Data brief: density, mean nearest-neighbour distance and band gap of crystals of space group R3

This brief covers 9 crystals of space group R3. Their density, mean nearest-neighbour distance and band gap were calculated with PBEsol, run in the unnamed plane-wave code. Mean atomic masses are taken from the formulae, not from the calculations.

| crystal | density (g/cm³) | mean nearest-neighbour distance (Å) | band gap (eV) | mean atomic mass (u) |
|---|---|---|---|---|
| CuAgAu4Sn6 | 10.590 | 2.728 | 0.000 | 139.3 |
| Al4NiPt3 | 11.230 | 2.507 | 0.000 | 94.0 |
| LuY3O6 | 6.352 | 2.203 | 4.317 | 53.8 |
| Li2BiSbO6 | 6.136 | 2.032 | 1.788 | 44.1 |
| InNi2BiO6 | 8.312 | 1.994 | 0.000 | 53.7 |
| MgZnW2O6 | 8.716 | 1.989 | 0.000 | 55.3 |
| Sc2AlInO6 | 4.934 | 1.978 | 3.793 | 32.8 |
| Li2BiAsO6 | 5.950 | 1.922 | 1.748 | 39.4 |
| Li2BiPO6 | 5.655 | 1.830 | 1.548 | 35.0 |

Values of density range from 4.934 g/cm³ for Sc2AlInO6 to 11.230 g/cm³ for Al4NiPt3. Where the mean atomic mass is higher, the density is mostly higher too. CuAgAu4Sn6 and Al4NiPt3 run against this: CuAgAu4Sn6 has the higher mean atomic mass (139.3 u against 94.0 u), yet its density is lower, 10.590 g/cm³ against 11.230 g/cm³. CuAgAu4Sn6 ends up less dense than Al4NiPt3 even with its heavier atoms. The reason is the room they take up, 21.84 Å³ per atom against 13.90 Å³, since density is mean atomic mass over volume per atom. The 3 crystals that contain lithium have a mean density of 5.914 g/cm³, against 8.356 g/cm³ for the others. Down one group of the periodic table, the density increases step by step: Li2BiPO6 5.655 g/cm³, Li2BiAsO6 5.950 g/cm³, Li2BiSbO6 6.136 g/cm³.